Debye temperature and elastic constant C33 computed for a set of crystals of space group R-3c

The Debye temperature and elastic constant C33 of 12 crystals of space group R-3c were computed at the PET-MAD-S 1.6 level with UPET 0.3.1. The table below collects the results.

| crystal | elastic Debye temperature (K) | C33 (GPa) |
|---|---|---|
| SO3 | 1191 | 596.35 |
| Al2O3 | 1015 | 475.19 |
| SeO3 | 803 | 375.39 |
| TeO3 | 600 | 280.33 |
| WO3 | 387 | 212.94 |
| Al2S3 | 571 | 190.99 |
| MgSiO3 | 669 | 158.05 |
| Al2Se3 | 361 | 146.28 |
| MgGeO3 | 578 | 145.96 |
| Al2Te3 | 224 | 98.20 |
| ScBS3 | 463 | 94.04 |
| ScBSe3 | 322 | 77.01 |

- SO3 had the highest Debye temperature in the table (1191 K), and Al2Te3 had the lowest Debye temperature (224 K).
- As a tendency, the elastic constant C33 was higher for crystals with a higher Debye temperature.
- One exception was MgGeO3: its Debye temperature was higher than that of WO3 (578 K against 387 K), yet its elastic constant C33 was lower (145.96 GPa against 212.94 GPa).
- For SO3 1191 K, SeO3 803 K, TeO3 600 K, in which one element moved down its group, the Debye temperature went down at every step.